### Worked example: band gaps of crystals that contain chlorine

We start from a table of 8 crystals that contain chlorine. The columns give the band gaps, which were obtained from PBE calculations run in FLEUR. All crystal structures were first relaxed with PBEsol, and the calculations were then done on those structures. Unlike the other columns, the mean atomic mass was not calculated with the method above but worked out from the formula.

| crystal | mean atomic mass (u) | band gap (eV) |
|---|---|---|
| Rb2NbCl6 (Fm-3m) | 52.9 | 0.00 |
| SnPbPCl (R3m) | 98.1 | 0.00 |
| GeSnPCl (R3m) | 64.4 | 0.00 |
| CuCl (zinc blende) | 49.5 | 0.66 |
| LiBiCl6 (R-3) | 53.6 | 0.76 |
| LaCl3 (P6_3/m) | 61.3 | 3.93 |
| K2BrCl (P4/mmm) | 48.4 | 4.53 |
| Li3ClO (Pm-3m) | 14.5 | 4.89 |

Here the two properties run against each other: where the band gap is larger, the mean atomic mass is usually lower. A departure from this is found for LaCl3 and Rb2NbCl6. Although the band gap of LaCl3 is larger (3.93 eV versus 0.00 eV), its mean atomic mass is higher (61.3 u versus 52.9 u).